**Calculated values of formation energy, mean nearest-neighbour distance and density for crystals that contain oxygen**

Listed below are 8 crystals that contain oxygen. For each, the formation energy, mean nearest-neighbour distance and density were obtained by calculation with PBE in GPAW. Not all of these crystals are necessarily accessible in practice. Calculations of this kind do not settle the question, and some of the crystals exist only on paper.

```json
[
  {"crystal": "ZnSn3O4 (P4/mmm)", "formation energy (eV/atom)": -0.9564, "mean nearest-neighbour distance (Å)": 2.17, "density (g/cm³)": 5.6},
  {"crystal": "PbSb2O6 (P-31m)", "formation energy (eV/atom)": -1.4049, "mean nearest-neighbour distance (Å)": 2.08, "density (g/cm³)": 6.7},
  {"crystal": "YSbO4 (P2/c)", "formation energy (eV/atom)": -2.3726, "mean nearest-neighbour distance (Å)": 2.02, "density (g/cm³)": 5.9},
  {"crystal": "KNaTaNbO6 (F-43m)", "formation energy (eV/atom)": -2.5708, "mean nearest-neighbour distance (Å)": 2.16, "density (g/cm³)": 5.6},
  {"crystal": "BaSrTiSnO6 (I-4)", "formation energy (eV/atom)": -2.6283, "mean nearest-neighbour distance (Å)": 2.15, "density (g/cm³)": 6.0},
  {"crystal": "Zr2HfGeO8 (P-42m)", "formation energy (eV/atom)": -2.9909, "mean nearest-neighbour distance (Å)": 1.98, "density (g/cm³)": 7.1},
  {"crystal": "SrHfO3 (Imma)", "formation energy (eV/atom)": -3.3253, "mean nearest-neighbour distance (Å)": 2.18, "density (g/cm³)": 7.4},
  {"crystal": "Ce3ZrO8 (P4/mmm)", "formation energy (eV/atom)": -3.3767, "mean nearest-neighbour distance (Å)": 2.32, "density (g/cm³)": 6.8}
]
```

Crystals with a higher formation energy tend to have a lower density. A counterexample is provided by PbSb2O6 and KNaTaNbO6. The formation energy is -1.4049 eV/atom for PbSb2O6 and -2.5708 eV/atom for KNaTaNbO6, so that of PbSb2O6 is higher. The density is 6.7 g/cm³ for PbSb2O6 and 5.6 g/cm³ for KNaTaNbO6, so that of PbSb2O6 is higher.